Maximum atomic spin moment, distance to the site's neighbours and gap between filled and empty levels for point defects in crystals that contain titanium

For this exercise, 8 point defects in crystals that contain titanium were calculated with r2SCAN in the unnamed plane-wave code, and the table gives their maximum atomic spin moment, distance to the site's neighbours and gap between filled and empty levels.

| crystal | crystal structure | defect | max. spin moment of an atom (μB) | mean distance to neighbours (Å) | gap between filled and empty levels (eV) |
|---|---|---|---|---|---|
| MgTiO3 | – | As-doped, sheet, cell of 30 atoms | 0.4 | 2.756 | 1.522 |
| PbTiO3 | P2_1/m | Sb-doped, cell of 30 atoms | 0.4 | 2.282 | 0.126 |
| TiSiC2 | Cm | P-doped, cell of 40 atoms | 0.1 | 2.257 | 0.265 |
| Ba2ZrTiO6 | Pmm2 | In-doped, cell of 40 atoms | 0.1 | 2.164 | 0.000 |
| SrTiO3 | Amm2 | Bi-doped, cell of 30 atoms | 0.1 | 2.143 | 0.141 |
| Sr3Ti2O7 | I4/mmm | In-doped, cell of 48 atoms | 0.1 | 2.093 | 0.000 |
| TiO2 | P6_422 | 16.7% F | 0.3 | 1.957 | 0.000 |
| Zr3TiO8 | P-43m | 3.12% N | 0.5 | 1.881 | 0.000 |

If we order the crystals by gap between filled and empty levels, the distance to the site's neighbours mostly increases along the list as well. A case that runs against it is P-doped TiSiC2, whose gap between filled and empty levels of 0.265 eV exceeds the 0.126 eV of Sb-doped PbTiO3, while its distance to the site's neighbours of 2.257 Å is smaller than the value for Sb-doped PbTiO3, 2.282 Å.